## Minimum optical phonon frequency, lattice parameter a and maximum zone-centre phonon frequency without LO shift of crystals of space group P-6m2 that contain nitrogen

With vdW-DF-C09 in SIESTA 5.4.2, the minimum optical phonon frequency, lattice parameter a and maximum zone-centre phonon frequency without LO shift were calculated for 7 crystals of space group P-6m2 that contain nitrogen. The results are listed in the table.

\begin{tabular}{lrrr}
\hline
crystal & min. optical phonon at Γ (cm⁻¹) & a (Å) & max. phonon at Γ, no LO shift (cm⁻¹) \\
\hline
BN & 62.8 & 2.53 & 1399.55 \\
B2AsN & -306.9 & 3.06 & 1199.94 \\
AlBPN & 54.0 & 3.20 & 1034.09 \\
B2SbN & -362.8 & 3.37 & 1043.29 \\
TaNbN2 & 151.9 & 2.94 & 663.28 \\
AlBSbN & -276.8 & 3.50 & 916.26 \\
AlBAsN & -159.6 & 3.28 & 944.63 \\
\hline
\end{tabular}

- At the top of the range in lattice parameter a stands AlBSbN, with 3.50 Å. At the bottom stands BN, with 2.53 Å.
- When the crystals are compared, a higher minimum optical phonon frequency is usually matched by a smaller lattice parameter a.
- Against this tendency, the lattice parameter a of AlBAsN (3.28 Å) is larger than that of B2AsN (3.06 Å), although AlBAsN has a higher minimum optical phonon frequency (-159.6 cm⁻¹ against -306.9 cm⁻¹).

By convention, an imaginary phonon frequency is written here as a negative number. Any structure with such a frequency is taken to be unstable in this form.